For 11 crystals of two elements, the minimum direct gap, minimum optical phonon frequency, mean nearest-neighbour distance and static permittivity below were calculated with PBE+D3(BJ) using Quantum ESPRESSO.

```
crystal            minimum direct gap (eV)  min. optical phonon at Γ (cm⁻¹)  mean nearest-neighbour distance (Å)  static relative permittivity
CdI2 (P6_3mc)                        2.292                             16.6                               3.0017                          11.1
CdCl2 (P6_3mc)                       3.550                             24.3                               2.6523                           7.0
MgTe (wurtzite)                      2.578                             35.0                               2.7755                           7.8
SbI3 (P-31m)                         1.726                             35.9                               3.0339                          18.1
SbI3 (R-3)                           2.018                             36.2                               3.0191                          16.2
BaCl2 (CdI2 type)                    5.077                            118.8                               3.0690                           6.4
BaCl2 (fluorite)                     5.653                            127.0                               3.1547                           7.6
BaO2 (I4/mmm)                        2.333                            152.7                               1.8980                          15.8
CaF2 (fluorite)                      7.530                            244.3                               2.3672                           8.1
MgO (P6_3/mmc)                       3.426                            285.8                               2.0137                           7.2
SnO2 (CdI2 type)                     1.781                            390.0                               2.1186                           8.5
```

Crystals with a higher static permittivity mostly have a smaller minimum direct gap. CaF2 is an exception: its static permittivity is higher than that of CdCl2 (8.1 against 7.0), yet its minimum direct gap is larger (7.530 eV against 3.550 eV). BaO2 is also an exception: its static permittivity is higher than that of SnO2 (15.8 against 8.5), yet its minimum direct gap, 2.333 eV, is larger than the 1.781 eV of SnO2.